Below are entropy at 298 K and heat capacity at 300 K for 13 crystals that contain carbon. The values come from PBEsol calculations run in VASP. Unlike the other columns, the mean atomic mass needs no calculation. The formula fixes it.

\begin{tabular}{lrrr}
\hline
crystal & entropy at 298 K (J/(K·mol of atoms)) & isobaric heat capacity at 300 K (J/(K·mol of atoms)) & mean atomic mass (u) \\
\hline
Cs2PtC2 (P-3m1) & 40.23 & 21.35 & 97 \\
ZrTa3C4 (Pmmm) & 19.59 & 18.73 & 85 \\
Cs3RbPd2C4 (Cm) & 38.15 & 21.62 & 75 \\
Nb2AsC (P6\_3/mmc) & 22.63 & 21.05 & 68 \\
TaNb3C4 (Pm-3m) & 17.79 & 18.60 & 63 \\
HfNb3C4 (Pm-3m) & 17.42 & 18.69 & 63 \\
ZrNb3C4 (Pm-3m) & 16.73 & 18.73 & 52 \\
ZrC (rock salt) & 16.32 & 18.94 & 52 \\
TiNb3C4 (Pm-3m) & 15.59 & 18.30 & 47 \\
NbSiC2 (P-4m2) & 18.11 & 18.13 & 36 \\
Si5C (P3m1) & 17.79 & 19.15 & 25 \\
TiSi3C4 (P3m1) & 10.66 & 14.91 & 23 \\
SiC (wurtzite) & 8.65 & 13.67 & 20 \\
\hline
\end{tabular}

- 21.62 J/(K·mol of atoms) for Cs3RbPd2C4 is the highest heat capacity at 300 K listed. The lowest is 13.67 J/(K·mol of atoms), for SiC.
- As a rule, where the entropy at 298 K is higher, the heat capacity at 300 K is higher too.
- The tendency does not always hold. For NbSiC2, the entropy at 298 K is higher than for ZrC (18.11 J/(K·mol of atoms) against 16.32 J/(K·mol of atoms)), and still its heat capacity at 300 K is lower (18.13 J/(K·mol of atoms) against 18.94 J/(K·mol of atoms)).
- Likewise, ZrTa3C4 does not follow the rule when set against Si5C. Its entropy at 298 K is higher (19.59 J/(K·mol of atoms) against 17.79 J/(K·mol of atoms)), but its heat capacity at 300 K is lower (18.73 J/(K·mol of atoms) against 19.15 J/(K·mol of atoms)).